We calculated the formation energy and band gap of 14 crystals of space group R-3c that contain oxygen with PBEsol, using ABINIT, and the results are collected in the table. The mean atomic mass is not a calculated result. It follows directly from the formula. As a rule, band gaps from PBEsol fall below the measured ones.

```
crystal  formation energy (eV/atom)  mean atomic mass (u)  band gap (eV)
Al2O3                         -3.12                    20            6.0
CaCO3                         -2.34                    20            5.1
LuBO3                         -3.13                    47            5.0
SrCO3                         -2.32                    30            4.8
SrHfO3                        -3.46                    63            4.2
ZnCO3                         -1.49                    25            3.7
LiPO3                         -2.09                    17            3.7
AlGaO3                        -2.43                    29            3.0
LiNbO3                        -2.61                    30            2.6
AlBiO3                        -2.15                    57            2.5
LiAsO3                        -1.37                    26            2.4
SrSnO3                        -2.29                    51            1.9
NbCuO3                        -1.94                    41            0.3
Fe2O3                         -1.27                    32            0.0
```

No crystal in the table exceeds Al2O3 in band gap, which reaches 6.0 eV there, and none falls below Fe2O3, at 0.0 eV. If we compare the band gap with the formation energy, the one generally rises as the other falls, though not in every case.

The tendency does not always hold. For ZnCO3 the band gap is 3.7 eV, for SrSnO3 it is 1.9 eV. The formation energy of ZnCO3 is -1.49 eV/atom, which is higher than the -2.29 eV/atom of SrSnO3. CaCO3 and SrHfO3 also fail to follow the pattern. The values 5.1 eV and 4.2 eV give CaCO3 the larger band gap, but CaCO3 reaches a formation energy of -2.34 eV/atom, which is higher than the -3.46 eV/atom of SrHfO3. The 3 crystals that contain carbon have a mean band gap of 4.5 eV, the others one of 2.9 eV.